For 9 crystals of space group R-3m, the table gives the band gaps as we calculate them with r2SCAN, using GPAW. All structures have already been relaxed with PBEsol, and we use them as they are. The mean atomic mass does not come from the calculations: it follows from the formula.

```
crystal,band gap (eV),mean atomic mass (u)
ZrSi3Ge2N8,1.27,30.9
NaInO2,2.68,42.5
ZnSnN2,1.21,53.0
Ag2Ge2O3,1.17,58.4
K4HgP2,1.35,59.8
Ga2AsP,0.00,61.3
AlAg,0.00,67.4
VMn4Cr2W,0.00,69.8
Co3Sn2Te2,0.00,95.6
```

As a tendency, the table pairs a higher mean atomic mass with a smaller band gap. K4HgP2 and ZnSnN2 go against this tendency. The mean atomic mass of K4HgP2 is higher (59.8 u against 53.0 u), yet its band gap is larger (1.35 eV against 1.21 eV).